Results for crystals of three elements: volume per atom, effective hole mass, minimum direct gap and effective electron mass

Below are 7 crystals of three elements. For each, the volume per atom, effective hole mass, minimum direct gap and effective electron mass were calculated. The calculations used LDA in GPAW 26.7.0.

| crystal | structure | volume per atom (Å³) | hole mass (mₑ) | minimum direct gap (eV) | electron mass (mₑ) |
|---|---|---|---|---|---|
| PtSnO4 | P2/m | 11.0 | 1.61 | 0.77 | 1.80 |
| TiNiSi | half-Heusler | 13.6 | 1.18 | 1.25 | 0.84 |
| BPSe4 | I-4 | 21.4 | 0.35 | 1.37 | 0.74 |
| GaBN2 | P3m1 | 8.6 | 0.72 | 3.25 | 0.40 |
| ZnBeS2 | P-4m2 | 16.1 | 0.42 | 2.95 | 0.39 |
| Si7SnC8 | F-43m | 10.8 | 0.66 | 1.40 | 0.37 |
| LiGaSe2 | I-42d | 22.3 | 0.41 | 2.13 | 0.23 |

Where the effective hole mass is larger, the volume per atom is mostly smaller. PtSnO4 and GaBN2 break the tendency. With 1.61 mₑ, the effective hole mass of PtSnO4 is larger than the 0.72 mₑ of GaBN2. Its volume per atom, 11.0 Å³, is larger than the 8.6 Å³ of GaBN2. For LiGaSe2, the volume per atom is 22.3 Å³. No other crystal here reaches that. At the other end stands GaBN2, with 8.6 Å³. Calculated with LDA, volumes usually fall slightly below measured ones. Densities come out slightly above measurement.